### Results for crystals that contain tellurium: band gaps

The table lists the band gaps of 12 crystals that contain tellurium, which we calculate with PBE in FLEUR. Unlike the other columns, the mean atomic mass follows directly from the formula.

```
crystal            band gap (eV)  mean atomic mass (u)
Bi4Te3 (R-3m)               0.00                 174.1
Pb2TeSe (P3m1)              1.13                 155.2
Pb2TeS (P3m1)               1.07                 143.5
CdPbTeSe (P3m1)             0.61                 131.5
GaAuTe2 (P4/nmm)            0.00                 130.5
SnTe (WC type)              0.00                 123.2
InMo3Te3 (P6_3/m)           0.00                 112.2
LiAuTe (Fddd)               1.26                 110.5
ZrTe (WC type)              0.00                 109.4
MnCdTe2 (P3m1)              0.44                 105.6
Cd3TeSeS (Imm2)             0.45                  96.0
Zr2TeSO2 (P2_1)             1.61                  62.4
```

The mean band gap comes to 1.04 eV for the 3 crystals that contain sulfur and to 0.38 eV for the others. We find no clear link between band gap and mean atomic mass here.

These calculations leave open whether every crystal here can be made. Some of them exist only on paper.